### A table of calculated electron affinity and minimum direct gap for films with (110) faces

Calculations with LDA in VASP gave the electron affinity and minimum direct gap for 8 films with (110) faces, which are tabulated below. Structural relaxation had been performed beforehand with PBE.

| crystal | crystal structure | film | electron affinity (eV) | minimum direct gap (eV) |
|---|---|---|---|---|
| InSb(110) | zinc blende | 7.0 Å | 4.56 | 0.696 |
| BN(110) | zinc blende | 10.3 Å | 4.60 | 2.871 |
| AlN(110) | zinc blende | 6.2 Å | 3.60 | 2.646 |
| SiGe(110) | zinc blende | 15.9 Å, H-capped | 3.75 | 0.817 |
| MgTe(110) | zinc blende | 16.1 Å | 3.72 | 2.281 |
| Pb2SeS(110) | P4/mmm | 6.1 Å | 3.42 | 1.327 |
| Ge5Sn(110) | C2/m | 7.9 Å, H-capped | 3.75 | 1.206 |
| AlAs(110) | zinc blende | 4.1 Å | 3.96 | 2.045 |

We found no systematic connection between the electron affinity and the minimum direct gap here.